The density and band gap of 13 crystals that contain zinc were computed with r2SCAN+rVV10 in VASP 6.6.1. The table collects the results. The mean atomic mass is not a calculated result. It follows from the formula.

| crystal | structure | density (g/cm³) | mean atomic mass (u) | band gap (eV) |
|---|---|---|---|---|
| ZnO | P4/nmm | 5.175 | 41 | 0.000 |
| ZnGeN2 | R3m | 5.955 | 42 | 0.000 |
| ZnNi3 | Cu3Au type | 9.156 | 60 | 0.000 |
| Zn3Sb | Cu3Au type | 7.316 | 79 | 0.000 |
| ZnSnBi2 | R3m | 7.343 | 151 | 0.000 |
| NaZnN | half-Heusler | 4.688 | 34 | 0.000 |
| ZnCdO2 | P-4m2 | 6.297 | 52 | 0.302 |
| ZnCdSeS | P3m1 | 5.066 | 72 | 1.097 |
| ZnSiN2 | R3m | 4.840 | 30 | 1.132 |
| ZnO | wurtzite | 5.732 | 41 | 1.180 |
| ZnTe | R-3m | 5.730 | 96 | 1.228 |
| LiZnP | half-Heusler | 3.724 | 34 | 1.524 |
| ZnPb3O4 | P4mm | 8.703 | 94 | 1.825 |

Across the table, the band gap does not predict the density in any clear way.